Results for crystals that contain lithium: mean nearest-neighbour distance, minimum optical phonon frequency and maximum zone-centre phonon frequency without LO shift

The table below gives the mean nearest-neighbour distance, minimum optical phonon frequency and maximum zone-centre phonon frequency without LO shift of 16 crystals that contain lithium. All values were calculated with MACE-MPA-0 in MACE.

```
crystal     structure  mean nearest-neighbour distance (Å)  min. optical phonon at Γ (cm⁻¹)  max. phonon at Γ, no LO shift (cm⁻¹)
Li2AlGaO4        C2/m                                 1.99                              220                                   617
Li2SnF6         P-31m                                 2.03                              165                                   541
NaLi2Sb       Heusler                                 2.96                              129                                   276
LiCr4AlS8       F-43m                                 2.34                              113                                   397
LiLuO2           R-3m                                 2.24                               85                                   506
BaLiBi          P-6m2                                 3.15                               52                                   288
LiLu4AlS8       F-43m                                 2.47                               44                                   336
NaLiAl2Se4     C222_1                                 2.47                               23                                   378
Li2FeIrO4        R-3m                                 2.10                              -34                                   541
LiLaAg4Ge4       P4mm                                 2.72                              -35                                   201
NaLiCu2Se2       Immm                                 2.42                              -36                                   324
Li6HgO4      P4_2/nmc                                 1.98                              -68                                   581
LiAgB2C2        P-3m1                                 1.91                              -79                                   684
CsLiTa2O6        Amm2                                 2.03                             -113                                   836
Li8Te3O         Pm-3m                                 2.43                             -150                                   444
LiCrF3          P2_13                                 2.00                             -231                                   409
```

The mean nearest-neighbour distance ranges from 1.91 Å for LiAgB2C2 to 3.15 Å for BaLiBi. In most cases, the crystals with a larger mean nearest-neighbour distance are those with a lower maximum zone-centre phonon frequency without LO shift.

The tendency does not hold for Li2FeIrO4 and LiCrF3. With 2.10 Å against 2.00 Å, Li2FeIrO4 has the larger mean nearest-neighbour distance, but with 541 cm⁻¹ against 409 cm⁻¹, its maximum zone-centre phonon frequency without LO shift is higher. Two crystals of nearly equal mean nearest-neighbour distance, CsLiTa2O6 at 2.03 Å and LiCrF3 at 2.00 Å, have a clearly different maximum zone-centre phonon frequency without LO shift, namely 836 cm⁻¹ and 409 cm⁻¹.

Read the phonon frequencies in the table with care. A negative value denotes an imaginary frequency, and this tells us that the structure is not stable in this form. A word of caution: some of the crystals listed here exist only on paper, and calculations of this kind do not show whether all of them can be made.